## Ionisation energy and electron affinity across a set of films with (11-20) faces

This table covers 15 films with (11-20) faces. For each crystal it gives ionisation energy and electron affinity. The values come from r2SCAN calculations run in VASP. The calculations start from structures that had already been relaxed with PBEsol.

```
crystal            crystal structure                    film  ionisation energy (eV)  electron affinity (eV)
MnTe(11-20)                 wurtzite                   8.9 Å                    4.94                     4.2
AlBN2(11-20)                    P3m1                   7.1 Å                    5.12                     2.2
YScN2(11-20)                       –  8 Å, Sc at the surface                    3.09                     1.6
NaBiTe2(11-20)                   R3m                   7.9 Å                    5.14                     3.9
MgHgTeSe(11-20)                  R3m                  11.1 Å                    5.58                     4.3
GeSn(11-20)                 wurtzite         4.3 Å, H-capped                    5.49                     2.8
CaZn2SbAs(11-20)                P3m1                   8.5 Å                    4.27                     3.2
AlH3(11-20)                     R-3c                   8.8 Å                    6.87                     4.1
Cd2HgTe2Se(11-20)               P3m1                   6.7 Å                    5.43                     3.8
AlGa2In2P5(11-20)                R3m                   7.9 Å                    5.64                     4.0
Ga5SbAs4(11-20)                  R3m                   4.1 Å                    5.34                     3.7
B2PN(11-20)                      R3m                  13.0 Å                    4.66                     4.6
AlBAs2(11-20)                    R3m                   9.2 Å                    5.13                     4.5
MgTe(11-20)                 wurtzite                  20.5 Å                    6.20                     2.9
Al2AsP(11-20)                    R3m                   7.9 Å                    5.85                     4.3
```

Of all crystals in the table, B2PN(11-20) has the largest electron affinity, with 4.6 eV. YScN2(11-20) has the smallest, with 1.6 eV. Knowing the ionisation energy of a crystal in this table says little about its electron affinity.